# Effective hole mass and band gap of crystals of space group P3m1

We calculated the effective hole mass and band gap of 7 crystals of space group P3m1. The method was optB88-vdW. The program was SIESTA 5.4.2. The results are collected in the table below. Before these calculations, the structures were relaxed. The method used for that step was PBEsol.

```json
[
  {"crystal": "Al3Ga3As4P2", "hole mass (mₑ)": 0.199, "band gap (eV)": 1.10},
  {"crystal": "Ga3As2P", "hole mass (mₑ)": 0.139, "band gap (eV)": 0.79},
  {"crystal": "Ba4AlGa3Si4H4", "hole mass (mₑ)": 0.459, "band gap (eV)": 0.51},
  {"crystal": "Zn3HgSeS3", "hole mass (mₑ)": 0.369, "band gap (eV)": 1.00},
  {"crystal": "Al2GaN3", "hole mass (mₑ)": 0.710, "band gap (eV)": 3.14},
  {"crystal": "GaBPN", "hole mass (mₑ)": 0.407, "band gap (eV)": 0.61},
  {"crystal": "MgZn3Se2S2", "hole mass (mₑ)": 0.441, "band gap (eV)": 1.79}
]
```

Next, compare the band gap with the effective hole mass. In this table, the two show no clear relation. Take the 3 crystals that contain phosphorus. Their effective hole mass averages 0.248 mₑ. The other crystals average 0.495 mₑ.